**Formation energy and mean nearest-neighbour distance of crystals that contain sulfur**

The table gives the formation energy and mean nearest-neighbour distance calculated for 16 crystals that contain sulfur. The calculations were performed with SevenNet 0.13.0 at the SevenNet-0+D3(BJ) level. No calculation is involved in the mean atomic mass, which is fixed by the formula of each compound.

| crystal | formation energy (eV/atom) | mean atomic mass (u) | mean nearest-neighbour distance (Å) |
|---|---|---|---|
| HgSO4 (Pmn2_1) | -1.13 | 49.44 | 1.620 |
| Ge4SN4O (Cm) | -0.44 | 39.46 | 1.853 |
| ZrTi3S7O (Cm) | -1.52 | 39.60 | 2.228 |
| As2S3 (P2_1/c) | -0.22 | 49.20 | 2.326 |
| GaS (P-6m2) | -0.73 | 50.89 | 2.338 |
| Al3Ga5Se6S2 (P3m1) | -0.65 | 60.47 | 2.427 |
| HfTiS4 (P2/m) | -1.53 | 59.10 | 2.450 |
| PtSn2S6 (C2/m) | -0.49 | 69.43 | 2.469 |
| Mg4TeSeS2 (P3m1) | -1.23 | 45.99 | 2.503 |
| Sb2S3 (C2/m) | -0.36 | 67.94 | 2.523 |
| InS (P6_3/mmc) | -0.60 | 73.44 | 2.531 |
| ZrHf2S6 (P-31m) | -1.66 | 71.17 | 2.539 |
| ZrS2 (CdI2 type) | -1.61 | 51.78 | 2.564 |
| Bi2S2ICl (Pmn2_1) | -0.74 | 107.40 | 2.772 |
| Sb4Te3S3 (C2/m) | -0.19 | 96.60 | 2.786 |
| Bi4Te4SeS (P2/m) | -0.34 | 145.74 | 3.027 |

The largest mean nearest-neighbour distance in the table is found for Bi4Te4SeS (3.027 Å), and the smallest for HgSO4 (1.620 Å). In most cases, the mean nearest-neighbour distance is larger where the mean atomic mass is higher. An exception is found for PtSn2S6 and ZrS2. The mean atomic mass of PtSn2S6 is higher (69.43 u against 51.78 u), yet its mean nearest-neighbour distance is smaller (2.469 Å against 2.564 Å).